Table 1 gives calculated values of surface energy and mean nearest-neighbour distance for 9 films with (10-11) faces. The calculations used MACE-MPA-0 and were run in MACE.

```
crystal          crystal structure    film  surface energy (J/m²)  mean nearest-neighbour distance (Å)
Co2Ni2Cu(10-11)               R-3m   8.5 Å                  2.443                                2.407
Ni4Pd(10-11)                  R-3m   6.7 Å                  2.201                                2.425
Sc2O3(10-11)                  R-3c   8.8 Å                  1.656                                2.005
Ti2O3(10-11)                  R-3c   6.3 Å                  1.260                                1.904
Co2PdSi6(10-11)              P-3m1  12.4 Å                  1.214                                2.305
MgGeO3(10-11)                  R-3   4.1 Å                  1.186                                1.909
Al4Ag(10-11)                  R-3m   5.0 Å                  0.778                                2.600
Li2SnN2(10-11)               P-3m1   5.0 Å                  0.776                                2.108
Ag2O(10-11)              CdI2 type  12.1 Å                  0.576                                2.320
```

The table shows no clear relation between the mean nearest-neighbour distance and the surface energy. Al4Ag(10-11) shows the largest mean nearest-neighbour distance in the table, with 2.600 Å. Ti2O3(10-11) lies at the other end, with 1.904 Å.